### Computed work function, density of states near the Fermi level and surface energy across a set of films that contain platinum

Using Quantum ESPRESSO, the work function, density of states near the Fermi level and surface energy of the 16 films that contain platinum collected in this table were computed with PBEsol.

| crystal | crystal structure | film | work function (eV) | DOS within 0.2 eV of the Fermi level (states/eV per atom) | surface energy (J/m²) |
|---|---|---|---|---|---|
| Al5NiCuPt2(11-20) | P3m1 | 6.1 Å | 4.65 | 0.52 | 1.465 |
| PdPtSi(10-10) | P-62m | 22.2 Å | 4.96 | 0.22 | 1.871 |
| Fe2NiPt(110) | Pmmm | 6.3 Å | 5.10 | 0.85 | 2.228 |
| PtRh(11-20) | R-3m | 5.4 Å | 5.20 | 2.00 | 2.606 |
| YPt(010) | Pnma | 6.7 Å | 3.82 | 0.56 | 1.500 |
| PtRu3(111) | Cu3Au type | 4.4 Å | 5.28 | 1.50 | 2.467 |
| BaPtAs(001) | P2_13 | 10.1 Å | 3.27 | 0.43 | 0.783 |
| CoPtSiGe(001) | P2_1 | 16.5 Å | 5.15 | 0.39 | 1.097 |
| AlPt3(101) | I4/mcm | 6.7 Å | 5.25 | 0.76 | 1.969 |
| AuPt(11-20) | WC type | 7.0 Å | 5.19 | 0.75 | 1.708 |
| ZrPtSi2(100) | Pmn2_1 | 4.1 Å | 4.50 | 0.46 | 1.482 |
| Al4Ni3Pt(100) | Cmmm | 8.7 Å | 4.33 | 0.52 | 2.356 |
| Ni2Pt(110) | I4/mmm | 7.5 Å | 5.29 | 1.70 | 2.442 |
| PdPt(110) | P4/mmm | 5.8 Å | 5.48 | 1.90 | 2.139 |
| CoNiPt(100) | P4/nmm | 6.6 Å | 4.76 | 1.36 | 2.518 |
| CoPtSi4(11-20) | R-3m | 5.8 Å | 4.95 | 0.46 | 1.629 |

Crystals with a higher surface energy tend to have a higher density of states near the Fermi level as well. Compared with Al5NiCuPt2(11-20), PdPtSi(10-10) has a higher surface energy (1.871 J/m² vs. 1.465 J/m²) and still a lower density of states near the Fermi level (0.22 states/eV per atom vs. 0.52 states/eV per atom), contrary to the trend. A further counterexample is given by Al4Ni3Pt(100) relative to AlPt3(101). Here the higher surface energy belongs to Al4Ni3Pt(100) (2.356 J/m² vs. 1.969 J/m²), and yet Al4Ni3Pt(100) has a lower density of states near the Fermi level, 0.52 states/eV per atom as opposed to 0.76 states/eV per atom. A mean surface energy of 1.520 J/m² is found for the 4 entries that contain silicon, while the remaining entries give 2.015 J/m².